**Gap between filled and empty levels and defect formation energy for a set of point defects in crystals that contain potassium**

Here are calculated values for 8 point defects in crystals that contain potassium, covering gap between filled and empty levels and defect formation energy, obtained with PBE using GPAW 26.7.0.

```
crystal  crystal structure                                                                        defect  gap between filled and empty levels (eV)  defect formation energy (eV)
KH3F4                 R-3c                                                   K vacancy, cell of 31 atoms                                     0.000                           7.6
KIO4                I4_1/a                                                   K vacancy, cell of 23 atoms                                     0.015                           6.0
K2PtBr4             P4/mmm  Pt-on-Br antisite, +2.4% biaxial strain in the (001) plane, cell of 28 atoms                                     0.121                           4.6
K2PdC2               P-3m1                                                   C vacancy, cell of 29 atoms                                     0.698                           4.0
KNaTe                 Pnma                                              K interstitial, cell of 25 atoms                                     0.000                           2.0
KSbP2S7                 C2                              Sb-on-S antisite (site 1 of 4), cell of 33 atoms                                     0.589                           1.7
KLuS2                 R-3m                                              S interstitial, cell of 29 atoms                                     2.422                           1.6
K3BrCl2              P-3m1                                           Cl-on-Br antisite, cell of 36 atoms                                     4.477                          -0.3
```

Crystals with a higher defect formation energy tend to have a smaller gap between filled and empty levels, though the trend is not strict. One pair that goes against the trend is the Pt-on-Br antisite in K2PtBr4 and the K interstitial in KNaTe. The defect formation energy is 4.6 eV for the Pt-on-Br antisite in K2PtBr4 and 2.0 eV for the K interstitial in KNaTe, while the gap between filled and empty levels is 0.121 eV and 0.000 eV, so the gap between filled and empty levels of the Pt-on-Br antisite in K2PtBr4 is larger despite its higher defect formation energy. Looking at the defect formation energy, the extremes are the K vacancy in KH3F4 at 7.6 eV and the Cl-on-Br antisite in K3BrCl2 at -0.3 eV.

These are neutral defects, and the energies assume that atoms are exchanged with the pure elements.